The table lists the ionisation energy and band gap of 11 films with (010) faces, which we calculate with PBE+D3 in GPAW. A relaxation with PBEsol provides the crystal structures used here.

| crystal | crystal structure | film | ionisation energy (eV) | band gap (eV) |
|---|---|---|---|---|
| BiSbTe2Se(010) | Cm | 6.4 Å | 4.4 | 0.2 |
| AlGaInSb3(010) | Cm | 19.9 Å | 4.4 | 0.6 |
| AlGaPN(010) | Cm | 8.7 Å | 4.8 | 0.9 |
| Ga3InSbAs3(010) | Cm | 10.4 Å | 4.8 | 0.7 |
| GaInN2(010) | Pmc2_1 | 17.5 Å | 5.1 | 0.5 |
| Ga5AsP4(010) | Cm | 7.8 Å | 5.3 | 1.2 |
| Al3Ga2As3P2(010) | Cm | 5.9 Å | 5.4 | 0.3 |
| Cd3TeSeS(010) | Cm | 8.7 Å | 5.6 | 1.5 |
| Li2AlGaO4(010) | C2/m | 5.7 Å | 6.1 | 3.1 |
| AlHO2(010) | Pnma | 7.1 Å | 6.5 | 4.0 |
| GeTe2O6(010) | P2_1/c | 10.3 Å | 6.5 | 2.4 |

Separating the 3 crystals that contain oxygen from the rest gives mean values of ionisation energy of 6.4 eV and 5.0 eV, respectively. In most cases, the crystal with the higher ionisation energy also has the larger band gap. Al3Ga2As3P2(010) departs from this trend: its ionisation energy is higher than that of AlGaPN(010) (5.4 eV against 4.8 eV), yet its band gap is smaller (0.3 eV against 0.9 eV).